### Table of shear modulus, bulk modulus and density for crystals that contain gallium

The table lists the shear modulus, bulk modulus and density of 13 crystals that contain gallium, calculated with PBEsol in the unnamed plane-wave code.

```
crystal          structure  shear modulus (GPa)  bulk modulus (GPa)  density (g/cm³)
GdGaO3                 R3c                72.03               145.3             8.14
GaInO3                 R-3                74.66               189.3             6.92
AlGaCuAgTe4            I-4                20.84                53.3             5.71
GaIn3As4              P3m1                27.57                57.6             5.52
Ga3Sb2P              I-4m2                35.65                59.6             5.25
AlGa3In2As6           P3m1                33.27                63.6             5.16
BaGaBO3F2            P-62c                39.97                75.1             5.15
Sc3Al3GaIn4BN12         P3                67.90               165.0             5.12
GaIn5SbP5             P3m1                29.35                62.1             4.92
AlGa2As3              Imm2                41.83                70.4             4.76
ZnGa2CdCu2S6            P1                31.75                79.4             4.54
Ga4SiGeS2              I-4                35.86                64.5             4.26
GaP                   R-3m                52.39                78.3             4.14
```

No evident pattern links the density to the bulk modulus among these crystals. AlGa3In2As6 and Sc3Al3GaIn4BN12 have nearly the same density, 5.16 g/cm³ and 5.12 g/cm³, but clearly different values of bulk modulus, 63.6 GPa and 165.0 GPa. No crystal in the table exceeds the density of GdGaO3 (8.14 g/cm³), and none falls below that of GaP (4.14 g/cm³). The 3 crystals that contain oxygen have a mean density of 6.74 g/cm³, the others one of 4.94 g/cm³.